Computed density of states near the Fermi level and work function, films that contain indium

This table holds density of states near the Fermi level and work function of 6 films that contain indium, all worked out by calculation in CP2K 2026.2 with PBEsol. Crystal structures were relaxed with r2SCAN before these calculations.

| crystal | crystal structure | film | DOS within 0.2 eV of the Fermi level (states/eV per atom) | work function (eV) |
|---|---|---|---|---|
| LaInO(100) | P4/nmm | 10.1 Å | 0.2 | 2.3 |
| La2InNi2(100) | P4/mbm | 11.3 Å | 0.8 | 2.7 |
| Ti3In3Ir2(10-10) | P-62m | 6.3 Å | 0.8 | 4.4 |
| Ta4InTe4Se4(001) | F-43m | 16.5 Å | 0.4 | 4.8 |
| InPt3(111) | Cu3Au type | 11.5 Å | 0.9 | 5.0 |
| InAuO2(10-10) | R-3m | 3.8 Å | 0.9 | 5.7 |

InAuO2(10-10) has the largest work function in the table, at 5.7 eV, and LaInO(100) the smallest, at 2.3 eV. On the whole, the work function is larger where the density of states near the Fermi level is higher. La2InNi2(100) and Ta4InTe4Se4(001) are an exception. The density of states near the Fermi level of La2InNi2(100), 0.8 states/eV per atom, exceeds that of Ta4InTe4Se4(001), 0.4 states/eV per atom, yet the work function of La2InNi2(100) is smaller: 2.7 eV against 4.8 eV.